**Maximum atomic spin moment and density for a set of crystals that contain carbon**

The values below are calculated, not measured. They give the maximum atomic spin moment and density of 17 crystals that contain carbon, from PBEsol runs in the unnamed code.

| crystal | max. spin moment of an atom (μB) | density (g/cm³) |
|---|---|---|
| Ni8PC (P4/mmm) | 0.700 | 7.3 |
| Ni8CN (P4/mmm) | 0.635 | 8.3 |
| ErVC2 (R-3m) | 2.733 | 9.0 |
| Fe2NiC (Cc) | 1.550 | 7.9 |
| Lu2FeCoC2 (Pmmm) | 1.075 | 9.8 |
| TaCrMoC3 (P3m1) | 1.367 | 10.3 |
| Mn2FeC6N6 (P-31m) | 4.226 | 2.8 |
| TiMo3CN3 (P3m1) | 0.256 | 8.2 |
| FeRuCS (Pmn2_1) | 0.643 | 7.8 |
| ErNbC2 (R-3m) | 2.760 | 9.5 |
| MgMnC2O6 (R-3) | 4.165 | 3.4 |
| In2Co3Ni3C2 (P-4m2) | 0.138 | 9.2 |
| Li2Co3Ni3C2 (P-4m2) | 0.412 | 6.5 |
| Ni8CO (P4/mmm) | 0.642 | 8.2 |
| Ta2CrC3 (Immm) | 1.783 | 12.1 |
| ErZrC2 (R-3m) | 2.840 | 8.6 |
| Zr2TaVC2N2 (Pm) | 0.174 | 8.7 |

No clear pattern connects the density with the maximum atomic spin moment in this table. The density is almost equal for ErZrC2 (8.6 g/cm³) and Zr2TaVC2N2 (8.7 g/cm³). The maximum atomic spin moment is not: 2.840 μB for ErZrC2, 0.174 μB for Zr2TaVC2N2.